The ionisation energy, electron affinity and band gap given here for 7 sheets that contain selenium are calculated values (LDA, GPAW with local orbitals). Structural relaxation was carried out beforehand with PBE+D3(BJ).

```
crystal,form,ionisation energy (eV),electron affinity (eV),band gap (eV)
As2Se3,2 layers,5.10,4.00,1.09
BiSbTeSe2,single layer,5.62,4.78,0.84
ZrHfSe3S,single layer,5.78,5.44,0.34
Pt3Se4S2,2 layers,5.26,4.94,0.33
Sb2TeSe2,3 layers,5.09,4.79,0.31
ZrHfSe4,single layer,5.63,5.40,0.23
HfSe2,3 layers,5.64,5.42,0.22
```

Crystals with a larger electron affinity tend to have a higher ionisation energy, although not without exception. One deviation concerns Pt3Se4S2 and BiSbTeSe2: with 4.94 eV against 4.78 eV, Pt3Se4S2 has the larger electron affinity, yet its ionisation energy, 5.26 eV, is lower than the 5.62 eV of BiSbTeSe2. The ionisation energy ranges from 5.09 eV for Sb2TeSe2 to 5.78 eV for ZrHfSe3S.